The table lists the ionisation energy, minimum direct gap, mean nearest-neighbour distance and electron affinity of 8 single layers that contain iodine, calculated with r2SCAN in the unnamed code.

| crystal | ionisation energy (eV) | minimum direct gap (eV) | mean nearest-neighbour distance (Å) | electron affinity (eV) |
|---|---|---|---|---|
| MgI2 | 6.70 | 4.500 | 2.7504 | 2.361 |
| MgCdI4 | 6.67 | 3.014 | 2.9559 | 3.866 |
| CdI2 | 6.63 | 3.255 | 2.8165 | 3.433 |
| ZnI2 | 6.35 | 3.402 | 2.6314 | 3.042 |
| LaTe2I2 | 5.95 | 1.447 | 2.9695 | 4.607 |
| YTe2I2 | 5.81 | 1.380 | 2.8752 | 4.548 |
| ThTe2I2 | 5.73 | 1.787 | 3.0053 | 3.955 |
| ZrTe2I2 | 5.59 | 1.321 | 2.8579 | 4.296 |

Among the listed crystals, electron affinity is largest for LaTe2I2 (4.607 eV) and smallest for MgI2 (2.361 eV). The data show a general trend of electron affinity falling with increasing minimum direct gap. Compared with ZrTe2I2, LaTe2I2 has a larger minimum direct gap (1.447 eV against 1.321 eV), while its electron affinity is larger (4.607 eV against 4.296 eV). For the subset of 4 crystals that contain tellurium, the mean electron affinity is 4.351 eV. For the remaining crystals it is 3.175 eV.